### The maximum zone-centre phonon frequency without LO shift, minimum optical phonon frequency and mean nearest-neighbour distance of crystals that contain germanium

For 15 crystals that contain germanium, the maximum zone-centre phonon frequency without LO shift, minimum optical phonon frequency and mean nearest-neighbour distance were calculated with PBE using VASP, and the results are collected in the following table. Unlike the other columns, the mean atomic mass does not come from the calculations. It is fixed by the formula of each crystal.

| crystal | max. phonon at Γ, no LO shift (cm⁻¹) | mean atomic mass (u) | min. optical phonon at Γ (cm⁻¹) | mean nearest-neighbour distance (Å) |
|---|---|---|---|---|
| Si9Ge (R3m) | 496.0 | 32.5 | 70 | 2.371 |
| GeO2 (P6_222) | 974.3 | 34.9 | -109 | 1.750 |
| ZrGeO4 (Pmn2_1) | 759.7 | 38.0 | 111 | 1.962 |
| BaGeF6 (R-3m) | 577.5 | 40.5 | 28 | 1.962 |
| HfTiGe2O6 (Fm-3m) | 869.2 | 46.8 | -250 | 2.128 |
| SiGe (NiAs type) | 253.4 | 50.4 | 114 | 2.641 |
| HfGeO4 (I-4m2) | 714.3 | 52.5 | 134 | 1.950 |
| MnNi2Ge (Heusler) | 235.0 | 61.2 | 131 | 2.516 |
| SiGe3 (P3m1) | 378.9 | 61.5 | 56 | 2.448 |
| Ge2SeS (Pmm2) | 219.9 | 64.1 | -97 | 2.582 |
| SiGe9 (R3m) | 375.4 | 68.2 | 45 | 2.469 |
| Ge7Sn (P3m1) | 266.1 | 78.4 | 42 | 2.514 |
| LuNi2Ge2 (I4/mmm) | 261.3 | 87.5 | 69 | 2.499 |
| GeTe (R3m) | 137.8 | 100.1 | 92 | 2.851 |
| Ta2ZnGe (Pmmm) | 223.4 | 125.0 | -55 | 2.852 |

At 2.852 Å, the mean nearest-neighbour distance of Ta2ZnGe is largest among these crystals, and at 1.750 Å, that of GeO2 is smallest. On the whole, the maximum zone-centre phonon frequency without LO shift runs against the mean nearest-neighbour distance, with crystals of larger mean nearest-neighbour distance mostly showing a lower maximum zone-centre phonon frequency without LO shift. Comparing HfTiGe2O6 with HfGeO4 shows a departure from the tendency: HfTiGe2O6 has the larger mean nearest-neighbour distance (2.128 Å versus 1.950 Å) but the higher maximum zone-centre phonon frequency without LO shift (869.2 cm⁻¹ versus 714.3 cm⁻¹). Where the table gives a phonon frequency below zero, this is an imaginary frequency rather than a real one. It tells us that the structure, as given, is not stable.